Table of formation energy, lattice parameter b and lattice parameter c for crystals of space group Pmmm that contain selenium

Using SevenNet-0 as implemented in SevenNet, the formation energy, lattice parameter b and lattice parameter c of 9 crystals of space group Pmmm that contain selenium were calculated. The results are shown below.

\begin{tabular}{lrrr}
\hline
crystal & formation energy (eV/atom) & b (Å) & c (Å) \\
\hline
Pb4SeS3 & -0.5468 & 6.064 & 8.576 \\
Hg4TeSeS2 & 0.0152 & 5.841 & 8.256 \\
Sr2Zr2Se3O3 & -2.1540 & 5.372 & 8.106 \\
Pb4TeSeS2 & -0.4848 & 6.221 & 8.787 \\
Pb4Te2SeS & -0.4528 & 6.362 & 9.003 \\
Ge4TeSeS2 & -0.1017 & 5.694 & 8.009 \\
Cd4TeSeS2 & -0.4072 & 5.767 & 8.152 \\
Pb4Te3Se & -0.4655 & 6.497 & 9.171 \\
Sn4TeSeS2 & -0.3425 & 6.060 & 8.555 \\
\hline
\end{tabular}

- As a rule, though with some exceptions, the crystals with the larger lattice parameters c also have the larger lattice parameters b.
- Not every pair follows the pattern. For Sr2Zr2Se3O3 and Ge4TeSeS2, the lattice parameters c are 8.106 Å and 8.009 Å, so Sr2Zr2Se3O3 has the larger lattice parameter c, yet the lattice parameters b are 5.372 Å and 5.694 Å, and the lattice parameter b of Sr2Zr2Se3O3 is the smaller one.
- Averaged over the 4 crystals that contain lead, the lattice parameter b is 6.286 Å, compared with 5.747 Å for the rest.
- At 6.497 Å, the lattice parameter b of Pb4Te3Se is the largest listed here. The smallest value, 5.372 Å, is that of Sr2Zr2Se3O3.